**Table of band gap and ionisation energy for single layers that contain tellurium**

Below, the band gap and ionisation energy are listed for 6 single layers that contain tellurium. These values were obtained from calculations with LDA in SIESTA 5.4.2. Structural relaxation had been carried out beforehand with r2SCAN+D3(BJ).

```
crystal  band gap (eV)  ionisation energy (eV)
GaTeCl           2.415                     6.7
InTe             1.459                     5.5
In2TeSe          1.369                     5.8
BiSbTe3          0.801                     5.4
CrSiTe3          0.584                     5.1
CrGeTe3          0.368                     5.2
```

Where the ionisation energy is higher, the band gap is mostly larger too. This does not hold for In2TeSe and InTe. The ionisation energy of In2TeSe is higher (5.8 eV against 5.5 eV), but its band gap is smaller, at 1.369 eV against 1.459 eV. The highest ionisation energy in the table is found for GaTeCl (6.7 eV), and the lowest for CrSiTe3 (5.1 eV).